**Mean nearest-neighbour distance, band gap and density across crystals of space group I-42m**

Ran 9 crystals of space group I-42m in GPAW 26.7.0 with PBEsol. The table lists the resulting mean nearest-neighbour distance, band gap and density. The mean atomic mass column comes from the formula, not from the calculations.

| crystal | mean atomic mass (u) | mean nearest-neighbour distance (Å) | band gap (eV) | density (g/cm³) |
|---|---|---|---|---|
| Hg4Te3Se | 158.0 | 2.733 | 0.00 | 7.9 |
| Ga4Sn3Pb | 105.3 | 2.825 | 0.00 | 7.6 |
| In2CdGeSb4 | 112.7 | 2.711 | 0.00 | 5.8 |
| GaCd2CuS4 | 60.8 | 2.357 | 0.59 | 4.7 |
| ScZn2CuS4 | 45.9 | 2.320 | 1.58 | 3.8 |
| NaAg2PS4 | 49.7 | 2.269 | 1.46 | 3.8 |
| NiSi3P4 | 33.4 | 2.193 | 0.26 | 3.2 |
| Na2MnGeS4 | 37.7 | 2.453 | 1.22 | 3.2 |
| Na2SrGeS4 | 41.8 | 2.446 | 2.43 | 2.9 |

Trend: higher density, smaller band gap. It holds for most rows, not all. ScZn2CuS4 is an exception with respect to NiSi3P4. Its density is higher (3.8 g/cm³ against 3.2 g/cm³), but its band gap is larger (1.58 eV against 0.26 eV). Of these crystals, 5 contain sulfur. Their band gaps average 1.46 eV, against 0.07 eV for the others. With PBEsol, calculated band gaps usually fall below measured ones. Not all of these crystals may be possible to make. Calculations of this kind cannot tell. Some are only known on paper.